For 15 crystals of space group P-6m2 that contain boron the table gives density and volume per atom. The numbers were calculated with PBE, run in VASP. Unlike the other columns, the mean atomic mass is fixed by the formula rather than calculated.

```
crystal    mean atomic mass (u)  density (g/cm³)  volume per atom (Å³)
Sm3RhB                    113.0             6.91                  27.1
B2Te                       49.7             5.38                  15.3
Al4B3Sb                    32.8             3.85                  14.1
CrSiB3                     22.5             3.55                  10.5
B5As2                      29.1             3.51                  13.8
TiB4                       18.2             3.26                   9.3
AlIn2B2As                  58.9             3.23                  30.3
B2C                        11.2             2.81                   6.6
B3C                        11.1             2.79                   6.6
SiB4N                      14.2             2.65                   8.9
Si3B2C2                    18.6             2.62                  11.8
B3O7                       14.4             2.17                  11.1
LiSi2B3                    15.9             2.13                  12.4
Be3B                        9.5             2.08                   7.6
B2P3                       22.9             2.01                  18.9
```

Split the table: the 3 crystals that contain carbon average 8.3 Å³ in volume per atom, the remaining ones 14.9 Å³. Crystals with a higher mean atomic mass tend to have a larger volume per atom as well, though not in every case. Take CrSiB3 and LiSi2B3: the mean atomic mass is higher for CrSiB3 (22.5 u against 15.9 u), but the volume per atom is smaller (10.5 Å³ against 12.4 Å³).

Volumes from PBE are usually slightly larger than measured ones, and densities correspondingly slightly lower.